The table below lists the band gap, electron affinity and ionisation energy of 9 films that contain germanium, which I calculated with LDA in Quantum ESPRESSO.

| crystal | crystal structure | film | band gap (eV) | electron affinity (eV) | ionisation energy (eV) |
|---|---|---|---|---|---|
| SiGe4(100) | C2/m | 11.4 Å, H-capped | 0.90 | 3.768 | 4.67 |
| Si2Ge3Sn(010) | Imm2 | 18.0 Å, H-capped | 0.39 | 3.843 | 4.24 |
| SiGe(001) | Pmma | 11.0 Å, H-capped | 0.97 | 3.875 | 4.84 |
| SiGe3(10-10) | P6_3mc | 13.6 Å, H-capped | 0.56 | 3.892 | 4.46 |
| Si2GeSn(100) | Pmma | 6.0 Å, H-capped | 0.66 | 3.954 | 4.62 |
| GeSn2C(11-20) | R3m | 3.9 Å | 0.48 | 4.285 | 4.77 |
| Sc2GeTe3Se(010) | Imm2 | 5.7 Å | 0.34 | 4.458 | 4.80 |
| ZnGeN2(100) | Pna2_1 | 10.8 Å | 1.10 | 4.660 | 5.76 |
| GeO2(101) | rutile | 7.2 Å | 1.20 | 6.566 | 7.77 |

On the whole, crystals with a larger band gap also have a higher ionisation energy, though the rule is not strict. I would point to SiGe3(10-10) and Sc2GeTe3Se(010) as a case that goes against this. Although SiGe3(10-10) has the larger band gap (0.56 eV, compared with 0.34 eV), its ionisation energy (4.46 eV) is lower than that of Sc2GeTe3Se(010) (4.80 eV). The band gap ranges from 0.34 eV for Sc2GeTe3Se(010) up to 1.20 eV for GeO2(101). The 3 crystals that contain tin have a mean band gap of 0.51 eV, the others one of 0.84 eV.